### Effective hole mass, effective electron mass, band gap and volume per atom for a set of crystals that contain cadmium

For 10 crystals that contain cadmium, the effective hole mass, effective electron mass, band gap and volume per atom below were calculated with AM05 in VASP.

| crystal | hole mass (mₑ) | electron mass (mₑ) | band gap (eV) | volume per atom (Å³) |
|---|---|---|---|---|
| CdTe (zinc blende) | 0.1 | 0.058 | 0.7 | 34.7 |
| CdSe (zinc blende) | 0.1 | 0.056 | 0.6 | 28.5 |
| ZnCd2Te3 (Cmc2_1) | 0.2 | 0.070 | 0.9 | 32.4 |
| Zn3CdTe2S2 (Cmm2) | 0.2 | 0.110 | 0.8 | 25.0 |
| Al4CdAs4S (R3m) | 0.3 | 0.125 | 1.5 | 23.3 |
| CdSb2 (Pna2_1) | 0.3 | 0.112 | 0.6 | 35.5 |
| MgZn3Cd2O6 (P31m) | 0.4 | 0.146 | 0.7 | 13.3 |
| CdP2 (Pna2_1) | 0.5 | 0.520 | 1.4 | 23.0 |
| Mg2Zn3CdO6 (P31m) | 0.7 | 0.222 | 1.3 | 12.6 |
| CsYCdN2 (P-4m2) | 1.7 | 0.238 | 0.3 | 24.3 |

The largest volume per atom belongs to CdSb2, at 35.5 Å³, and the smallest volume per atom to Mg2Zn3CdO6, at 12.6 Å³. As a tendency, the effective electron mass is smaller where the volume per atom is larger.

CdSb2 breaks this tendency: its volume per atom is larger than that of CdSe (35.5 Å³ against 28.5 Å³), yet its effective electron mass is larger (0.112 mₑ against 0.056 mₑ). Compare CdP2 with Mg2Zn3CdO6 as well. The volume per atom of CdP2 is larger (23.0 Å³ versus 12.6 Å³), while its effective electron mass is larger (0.520 mₑ versus 0.222 mₑ), which is another exception.

Such calculations leave open whether every crystal here can be made. Some exist only on paper.